The 9 films with (110) faces that contain silicon in the table come with their mean nearest-neighbour distance and surface energy. These are PET-OMat-S+D3(BJ) results from UPET 0.3.1.

| crystal | crystal structure | film | mean nearest-neighbour distance (Å) | surface energy (J/m²) |
|---|---|---|---|---|
| CdSiBi2(110) | I-42d | 6.9 Å | 2.736 | 0.4 |
| ZrPtSi(110) | half-Heusler | 8.7 Å | 2.541 | 2.4 |
| ZnSiAs2(110) | I-42d | 4.0 Å | 2.330 | 0.8 |
| HfSi2C3(110) | Cmc2_1 | 9.9 Å | 1.892 | 2.4 |
| MgSiN2(110) | I-42d | 9.8 Å | 1.800 | 2.5 |
| SiO2(110) | rutile | 8.9 Å | 1.740 | 1.7 |
| HfSiO4(110) | I4_1/amd | 9.4 Å | 1.721 | 1.6 |
| Sc2Si2O7(110) | C2/m | 15.2 Å | 1.715 | 1.1 |
| Si2N2O(110) | Cmc2_1 | 9.4 Å | 1.657 | 2.1 |

Of all entries, CdSiBi2(110) has the largest mean nearest-neighbour distance, 2.736 Å. Si2N2O(110) has the smallest one, 1.657 Å. Knowing the mean nearest-neighbour distance tells little about the surface energy here.